## Formation energy, Young's modulus, mean nearest-neighbour distance and elastic constant C44 for a set of crystals that contain arsenic

For 14 crystals that contain arsenic, the formation energy, Young's modulus, mean nearest-neighbour distance and elastic constant C44 were calculated with SevenNet-0 using SevenNet 0.13.0, and the results are collected in the following table.

```
crystal       structure  formation energy (eV/atom)  Young's modulus (GPa)  mean nearest-neighbour distance (Å)  C44 (GPa)
TaAs             I4_1md                       -0.48                  132.7                               2.6257       41.0
PbAs2O6           P-31m                       -1.31                  126.0                               1.9517       36.4
Al6AsP5            P3m1                       -0.62                   87.0                               2.3873       29.2
SmMn2AlAs          I4mm                       -0.48                   68.1                               2.5625       36.7
CaIn2AsP         P6_3mc                       -0.60                   61.9                               2.7534       19.4
GaIn3As4          P-43m                       -0.25                   52.5                               2.5822       23.2
Al2GaSb2As         P3m1                       -0.26                   52.1                               2.5720       17.6
Al2Ga5Sb4As3        R3m                       -0.24                   51.0                               2.5558       17.4
ScGaInAs3          P3m1                       -0.50                   43.5                               2.5728       15.4
LuAsS4         I4_1/amd                       -0.75                   42.0                               2.3034       15.7
GaIn2Sb2As         P3m1                       -0.15                   35.6                               2.7042       12.8
ZnGeAsP             R3m                       -0.12                   35.5                               2.4097       15.7
EuSnAsN            P3m1                       -0.07                   14.8                               2.4178        4.7
Rb4AsF             R-3m                       -0.88                   13.6                               3.0227        9.8
```

- TaAs has the highest elastic constant C44 in the table, 41.0 GPa, and EuSnAsN the lowest elastic constant C44, 4.7 GPa.
- In most cases, a crystal with a higher Young's modulus also has a higher elastic constant C44.
- Compared with ZnGeAsP, ScGaInAs3 has the higher Young's modulus (43.5 GPa against 35.5 GPa). Even so, its elastic constant C44 is lower: 15.4 GPa against 15.7 GPa.